Listed below are 9 point defects in crystals that contain tantalum together with their density of states near the Fermi level, change in volume per atom and distance to the site's neighbours, as calculated with SCAN using VASP 6.6.1.

```
crystal     crystal structure                      defect  DOS within 0.4 eV of the Fermi level (states/eV per atom)  change in volume (%)  mean distance to neighbours (Å)
Ta4CN                   P-3m1   S-doped, cell of 24 atoms                                                       0.40                 2.638                           2.3079
TiTaSi2                 P-6m2                      25% Zr                                                       0.46                 2.809                           2.8385
Ti2TaCo9               P4/mmm                    11.1% Al                                                       0.76                 3.365                           2.5979
Ta3Nb2                   C2/m  Pb-doped, cell of 25 atoms                                                       1.04                 1.201                           2.9599
Ta5NbC6                  P2/m  Hf-doped, cell of 24 atoms                                                       0.29                 0.807                           2.2583
ZrTi2TaSi8               Pmm2                    12.5% Sb                                                       0.44                 6.589                           2.6959
TaC                 rock salt   P-doped, cell of 32 atoms                                                       0.28                 2.933                           2.4209
TaMoN2                  P-3m1                       25% C                                                       0.30                 1.549                           2.1988
Ta3Nb5N8                 P3m1                     12.5% O                                                       0.18                 0.434                           2.3001
```

- Of all entries, Pb-doped Ta3Nb2 shows the highest density of states near the Fermi level and Ta3Nb5N8 with 12.5% O the lowest, with values of 1.04 states/eV per atom and 0.18 states/eV per atom.
- The distance to the site's neighbours and the density of states near the Fermi level tend to rise together: where the distance to the site's neighbours is larger, the density of states near the Fermi level is mostly higher too.
- The comparison of P-doped TaC with TaMoN2 with 25% C departs from the trend: the distance to the site's neighbours is 2.4209 Å for P-doped TaC and 2.1988 Å for TaMoN2 with 25% C, but the density of states near the Fermi level is 0.28 states/eV per atom and 0.30 states/eV per atom, so P-doped TaC has the lower value.
- A mean density of states near the Fermi level of 0.29 states/eV per atom is found for the 3 crystals that contain nitrogen, compared with 0.55 states/eV per atom for the rest.